# Volume per atom, elastic constant C33 and bulk modulus of crystals of three elements, computed values

For 17 crystals of three elements, the volume per atom, elastic constant C33 and bulk modulus given here were obtained from PBEsol calculations carried out with GPAW.

\begin{tabular}{lrrr}
\hline
crystal & volume per atom (Å³) & C33 (GPa) & bulk modulus (GPa) \\
\hline
H4NF (P6\_3mc) & 9.787 & 46.20 & 36.0 \\
Ba2ZrO4 (I4/mmm) & 16.640 & 203.20 & 117.6 \\
SrPdGe3 (I4mm) & 20.275 & 126.08 & 82.7 \\
YInN2 (R-3m) & 13.305 & 303.57 & 174.4 \\
LiAuI2 (R3m) & 32.428 & 28.28 & 24.6 \\
Cs2RbI3 (I4/mmm) & 53.549 & 25.60 & 10.2 \\
CdSnS2 (P4/mmm) & 21.449 & 147.35 & 70.7 \\
BeCd2Se3 (I-4m2) & 23.912 & 88.22 & 59.9 \\
CdHgS2 (P-4m2) & 25.099 & 72.58 & 61.3 \\
CuPdSb2 (P-3m1) & 19.600 & 177.02 & 105.1 \\
Al2GaAs3 (I-4m2) & 22.988 & 107.65 & 71.9 \\
MnZnSe2 (P-3m1) & 18.667 & 118.97 & 69.8 \\
VGaC2 (R3m) & 12.084 & 278.54 & 175.9 \\
GaIn2Sb3 (I-4m2) & 32.314 & 67.86 & 46.4 \\
Al3As2P (I-4m2) & 22.118 & 113.66 & 77.0 \\
Ba2SnS3 (P-3m1) & 29.334 & 72.90 & 50.6 \\
NaAuSe (P6\_3/mmc) & 22.696 & 30.16 & 41.4 \\
\hline
\end{tabular}

There is a general tendency for the bulk modulus to be higher in crystals whose elastic constant C33 is higher. The tendency does not hold for every pair. CdSnS2 has the higher elastic constant C33 (147.35 GPa against 113.66 GPa for Al3As2P), yet its bulk modulus of 70.7 GPa is lower than that of Al3As2P, at 77.0 GPa. Of all the crystals in the table, YInN2 shows the highest elastic constant C33 (303.57 GPa) and Cs2RbI3 the lowest (25.60 GPa).